### Effective electron mass and formation energy of crystals that contain yttrium

Calculations with r2SCAN in GPAW gave the effective electron mass and formation energy of 18 crystals that contain yttrium. The table below shows the results.

| crystal | structure | electron mass (mₑ) | formation energy (eV/atom) |
|---|---|---|---|
| NaYCo4O8 | F-43m | 1.012 | −1.7690 |
| Y2Se3 | R-3c | 0.878 | −2.1899 |
| LaYCu2O4 | P2/m | 0.659 | −2.5196 |
| Y3AlF12 | Im-3m | 0.629 | −4.1904 |
| LuYSi2O7 | C2 | 0.514 | −3.4563 |
| LuYSi2O7 | C2/c | 0.513 | −3.4539 |
| YScInN3 | Imm2 | 0.426 | −1.3186 |
| Y2ScAlInN5 | Imm2 | 0.375 | −1.3258 |
| Y3AlInN5 | Imm2 | 0.362 | −1.2645 |
| YScAlN3 | Pm | 0.357 | −1.6519 |
| YSc2InN4 | Cmmm | 0.345 | −1.5045 |
| Y2Sc2AlN5 | C2/m | 0.305 | −1.7784 |
| YScIn2N4 | Pm | 0.263 | −0.9724 |
| KYSn2O6 | Amm2 | 0.249 | −2.3099 |
| YInN2 | C2/m | 0.191 | −0.9475 |
| Y3In4N7 | C2/m | 0.181 | −0.8104 |
| YAlAs2 | P3m1 | 0.139 | −0.8264 |
| YAlIn2N4 | Pmm2 | 0.126 | −0.6254 |

Of the crystals in the table, NaYCo4O8 has the largest effective electron mass, at 1.012 mₑ. YAlIn2N4 has the smallest, at 0.126 mₑ. The table shows a tendency. The larger the effective electron mass, the lower the formation energy, in most cases. The tendency does not hold for YScInN3 and KYSn2O6. The effective electron mass of YScInN3 is larger: 0.426 mₑ against 0.249 mₑ. But its formation energy is higher: −1.3186 eV/atom against −2.3099 eV/atom. NaYCo4O8 is another exception. Its effective electron mass of 1.012 mₑ is larger than that of LuYSi2O7 (C2/c) (0.513 mₑ), yet its formation energy of −1.7690 eV/atom is higher than the −3.4539 eV/atom of LuYSi2O7 (C2/c). The mean effective electron mass is 0.293 mₑ for the 10 crystals that contain nitrogen. It is 0.574 mₑ for the rest.